Consider 15 films that contain silver. For each of them, work function, surface energy and mean nearest-neighbour distance were calculated with PBEsol, using VASP 6.6.1, and the results are collected in the table.

| crystal | crystal structure | film | work function (eV) | surface energy (J/m²) | mean nearest-neighbour distance (Å) |
|---|---|---|---|---|---|
| MgAgSb(110) | half-Heusler | 6.9 Å | 4.37 | 0.8 | 2.739 |
| Cu2AgSn(100) | Pmmn | 6.6 Å | 4.58 | 1.0 | 2.668 |
| Al4Ag(10-11) | R-3m | 5.0 Å | 4.43 | 1.0 | 2.604 |
| Ag3Au(001) | Pmmn | 5.0 Å | 4.91 | 1.0 | 2.784 |
| AlAg(11-20) | WC type | 7.3 Å | 4.28 | 1.0 | 2.682 |
| Li2AgSn2(001) | I4_1/amd | 14.9 Å | 3.94 | 1.1 | 2.720 |
| MgAg3(100) | I4/mmm | 8.1 Å | 4.12 | 1.1 | 2.841 |
| AgAu2(010) | Immm | 8.2 Å | 4.88 | 1.2 | 2.836 |
| CoAg(11-20) | WC type | 8.0 Å | 4.28 | 1.2 | 2.434 |
| CuAgRu(100) | I4mm | 5.2 Å | 4.60 | 1.6 | 2.432 |
| Al2CoAg(110) | P4/mmm | 6.1 Å | 4.78 | 1.7 | 2.515 |
| CoCu3Ag(010) | Imm2 | 5.4 Å | 4.62 | 1.8 | 2.500 |
| Ti4CuAg(110) | P4/mmm | 6.2 Å | 3.99 | 2.1 | 2.663 |
| Hf2Ag(001) | I4/mmm | 11.8 Å | 3.92 | 3.0 | 2.946 |
| TaAg(001) | P4/nmm | 6.0 Å | 4.79 | 4.3 | 2.808 |

Reading down the column, Ag3Au(001) has the largest work function, 4.91 eV, and Hf2Ag(001) the smallest, 3.92 eV. Comparing mean nearest-neighbour distance with work function row by row, no consistent pattern appears.